The table below lists the change in volume per atom and distance to the site's neighbours of 8 point defects in crystals that contain hafnium, calculated with rev-vdW-DF2 in VASP 6.6.1.

\begin{tabular}{lrrrr}
\hline
crystal & crystal structure & defect & change in volume (\%) & mean distance to neighbours (Å) \\
\hline
Hf2Se3S & P3m1 & Nb-doped, cell of 24 atoms & -1.774 & 2.5786 \\
HfPtSe4 & P-3m1 & 25\% Sb & 3.404 & 2.6551 \\
ZrHfTe2Se2 & P-3m1 & Ti-doped, cell of 24 atoms & -1.263 & 2.7995 \\
HfSn4Se10 & P-3m1 & 8.33\% Bi & 0.324 & 2.8759 \\
HfSnSe4 & P-3m1 & Ga-doped, cell of 36 atoms & -1.816 & 2.6315 \\
HfSnSe2S2 & P3m1 & In-doped, cell of 24 atoms & -0.089 & 2.7352 \\
Hf2SeS3 & P3m1 & As-doped, cell of 24 atoms & -0.906 & 2.6910 \\
HfTaTe2S2 & P3m1 & 25\% Br & -2.018 & 2.7393 \\
\hline
\end{tabular}

The largest distance to the site's neighbours belongs to HfSn4Se10 with 8.33% Bi, at 2.8759 Å. The smallest belongs to Nb-doped Hf2Se3S, at 2.5786 Å. Sorting by the change in volume per atom does not put the distance to the site's neighbours in any recognisable order here.